# Elastic constant C44 and mean nearest-neighbour distance of crystals with the Heusler structure

For 7 crystals with the Heusler structure, I computed the elastic constant C44 and mean nearest-neighbour distance with SevenNet at the SevenNet-0 level, and the results are collected in the following table.

```json
[
  {"crystal": "LiGa2Co", "C44 (GPa)": 39.41, "mean nearest-neighbour distance (Å)": 2.55},
  {"crystal": "ZnFeCo2", "C44 (GPa)": 85.97, "mean nearest-neighbour distance (Å)": 2.48},
  {"crystal": "Mg2CdCu", "C44 (GPa)": 25.51, "mean nearest-neighbour distance (Å)": 2.88},
  {"crystal": "ScNi2Sb", "C44 (GPa)": 46.19, "mean nearest-neighbour distance (Å)": 2.70},
  {"crystal": "Mg2CdAg", "C44 (GPa)": 17.26, "mean nearest-neighbour distance (Å)": 2.96},
  {"crystal": "Mg2CdAu", "C44 (GPa)": 20.40, "mean nearest-neighbour distance (Å)": 2.93},
  {"crystal": "TiBeCo2", "C44 (GPa)": 91.57, "mean nearest-neighbour distance (Å)": 2.42}
]
```

The mean nearest-neighbour distance is largest for Mg2CdAg and smallest for TiBeCo2, with values of 2.96 Å and 2.42 Å. A larger mean nearest-neighbour distance usually goes with a lower elastic constant C44 in this table. The tendency does not hold for ScNi2Sb and LiGa2Co. The mean nearest-neighbour distance is 2.70 Å for ScNi2Sb and 2.55 Å for LiGa2Co, so it is larger for ScNi2Sb, whereas the elastic constant C44 of ScNi2Sb (46.19 GPa) is higher than that of LiGa2Co (39.41 GPa). The series Mg2CdCu 2.88 Å, Mg2CdAg 2.96 Å, Mg2CdAu 2.93 Å differs in one element only, taken from successive rows of one group. The mean nearest-neighbour distance rises at some steps and falls at others.